Below you'll find band gaps for 10 crystals of three elements. These are calculated values. I used VASP with r2SCAN+D4. The structures were relaxed with PBEsol before these calculations. The mean atomic mass follows from the formula alone. The calculations don't give it.

```
crystal	structure	mean atomic mass (u)	band gap (eV)
NaClO4	P4_2/nmc	20.41	5.833
Al5GaN6	P3m1	24.06	4.021
K3Na5S4	P-43m	30.04	2.922
Mg2CdO3	C2/m	34.84	2.624
Cd3Te3O10	P2_1	55.00	2.508
LiBiS3	R-3c	62.42	0.000
LaZn3Si2	P6/mmm	65.20	0.000
Sr2BrN	R-3m	67.29	2.222
Cd4TeSe3	P6_3mc	101.77	1.108
Cd4HgSe5	R3m	104.51	0.515
```

Mean atomic mass and band gap tend to go opposite ways. Where the mean atomic mass is higher, the band gap is usually smaller. It doesn't hold for every pair. Cd4TeSe3 has a mean atomic mass of 101.77 u and LiBiS3 one of 62.42 u. Still, the band gap of Cd4TeSe3 (1.108 eV) is larger than that of LiBiS3 (0.000 eV).